# Table of volume per atom and density for crystals that contain aluminium

For this report I calculated the volume per atom and density of 12 crystals that contain aluminium with PET-OMat-S, using UPET 0.3.1, and the results are collected in the table. I did not calculate the mean atomic mass, since it can be worked out from the chemical formula alone.

\begin{tabular}{lrrr}
\hline
crystal & mean atomic mass (u) & volume per atom (Å³) & density (g/cm³) \\
\hline
Al2GaInN4 (I-4) & 36.82 & 12.10 & 5.05 \\
Al2GaInN4 (Pm) & 36.82 & 12.14 & 5.04 \\
Al3NiCuIr (Cmcm) & 65.90 & 13.44 & 8.14 \\
AlGa2Co2 (P-3m1) & 56.86 & 13.76 & 6.86 \\
Al3NiPd (P3m1) & 49.21 & 15.02 & 5.44 \\
AlGa2BAs2N2 (Pm) & 44.39 & 15.08 & 4.89 \\
Nb2AlCu (Pmmm) & 69.09 & 16.04 & 7.15 \\
La2LuAlO6 (Pm) & 57.58 & 16.77 & 5.70 \\
Cs3NbAl2C3 (P-62m) & 64.63 & 22.74 & 4.72 \\
AlGa4As4P (Imm2) & 63.65 & 23.14 & 4.57 \\
Al3GaSb4 (I-42m) & 79.71 & 30.20 & 4.38 \\
AlGa2In5Te8 (C2) & 110.08 & 32.04 & 5.70 \\
\hline
\end{tabular}

At the top of the range for volume per atom is AlGa2In5Te8 with 32.04 Å³, and at the bottom is Al2GaInN4 (I-4) with 12.10 Å³. As far as I can see, the mean atomic mass tends to be higher where the volume per atom is larger, with some exceptions. I noticed at least one case that does not fit. With 15.08 Å³, the volume per atom of AlGa2BAs2N2 is larger than the 13.44 Å³ of Al3NiCuIr, but the mean atomic mass of AlGa2BAs2N2 is lower, at 44.39 u against 65.90 u. A further exception in my data is AlGa4As4P compared with Nb2AlCu. Although the volume per atom of AlGa4As4P is larger (23.14 Å³, against 16.04 Å³ for Nb2AlCu), its mean atomic mass is lower, at 63.65 u compared with 69.09 u. For the 3 crystals that contain nitrogen, I got a mean volume per atom of 13.11 Å³, compared with 20.35 Å³ for all other crystals in the table.